# Crystals of space group R3m that contain oxygen, with computed band gaps

For 10 crystals of space group R3m that contain oxygen, the band gaps were calculated with AM05, using Quantum ESPRESSO, and the results are collected in the following table. Prior to these calculations, each crystal structure was relaxed with PBEsol. It should be kept in mind that the mean atomic mass depends only on the formula and is not a computed result. It is known that AM05 usually gives band gaps smaller than those measured.

```
crystal    band gap (eV)  mean atomic mass (u)
TiGeSn2O8            2.5                    40
Sc2O3                3.0                    28
Ti2GeSnO8            3.7                    35
GaInCdO4             0.7                    52
GeSn3O8              1.6                    46
K2TaNbO6             2.0                    45
InGaZnO4             1.2                    45
Ti3GeO8              3.6                    29
ZrNbPb2O6            0.0                    69
Zn3AlInO6            0.3                    39
```

The band gap ranges from 0.0 eV for ZrNbPb2O6 to 3.7 eV for Ti2GeSnO8. If the crystals are compared pairwise, the one with the larger band gap mostly has the lower mean atomic mass. An exception to this is found in GeSn3O8 and Zn3AlInO6. The band gap of GeSn3O8 is larger (1.6 eV against 0.3 eV), yet its mean atomic mass is higher, at 46 u compared with 39 u. A mean band gap of 3.3 eV is obtained for the 3 crystals that contain titanium, and one of 1.3 eV for the rest.